Table of maximum atomic spin moments for crystals of space group R3

For 8 crystals of space group R3, the table gives the maximum atomic spin moments as calculated with LDA in VASP. The structures were relaxed beforehand with PBE, a different method. The mean atomic mass is not a calculated result but follows from the formula.

<table>
<tr><th>crystal</th><th>max. spin moment of an atom (μB)</th><th>mean atomic mass (u)</th></tr>
<tr><td>Fe2RuSbO6</td><td>3.49</td><td>43.05</td></tr>
<tr><td>FeNi2PO6</td><td>1.41</td><td>30.02</td></tr>
<tr><td>FeNi2SbO6</td><td>1.44</td><td>39.10</td></tr>
<tr><td>MnBiO3</td><td>4.03</td><td>62.38</td></tr>
<tr><td>TiV2RuO6</td><td>1.60</td><td>34.68</td></tr>
<tr><td>FeNi2AsO6</td><td>1.41</td><td>34.41</td></tr>
<tr><td>MgTi2CoO6</td><td>2.48</td><td>27.50</td></tr>
<tr><td>FeRuBi2O6</td><td>3.53</td><td>67.09</td></tr>
</table>

Fe2RuSbO6 and FeRuBi2O6 have nearly the same maximum atomic spin moment (3.49 μB and 3.53 μB) but clearly different mean atomic mass: 43.05 u against 67.09 u. Crystals with a larger maximum atomic spin moment mostly have a higher mean atomic mass as well. MgTi2CoO6 goes against this: its maximum atomic spin moment is larger than that of FeNi2SbO6 (2.48 μB against 1.44 μB), yet its mean atomic mass is lower (27.50 u against 39.10 u).